**Calculated ionisation energy and electron affinity across films that contain germanium**

This table gives the ionisation energy and electron affinity of 6 films that contain germanium. Every value was computed with r2SCAN+D3(BJ) using VASP 6.6.1. All crystal structures had been relaxed with r2SCAN before these calculations.

```
crystal,crystal structure,film,ionisation energy (eV),electron affinity (eV)
SiGeO4(001),P-42_1m,5.6 Å,8.39,4.7
GeO2(001),P4_12_12,9.0 Å,8.34,5.6
MgGeN2(11-20),R3m,9.6 Å,5.05,3.9
GeSn(10-10),wurtzite,"11.2 Å, H-capped",4.50,3.8
SiGe3(010),Imm2,"13.1 Å, H-capped",4.38,3.6
CaSiGe(11-20),R3m,9.7 Å,3.24,3.1
```

Ionisation energy and electron affinity tend to rise together here: where the ionisation energy is higher, the electron affinity is usually larger too. SiGeO4(001) and GeO2(001) run against this tendency: SiGeO4(001) has the higher ionisation energy of the two (8.39 eV against 8.34 eV), yet its electron affinity is smaller (4.7 eV against 5.6 eV). Among all entries, GeO2(001) shows the largest electron affinity (5.6 eV) and CaSiGe(11-20) the smallest (3.1 eV).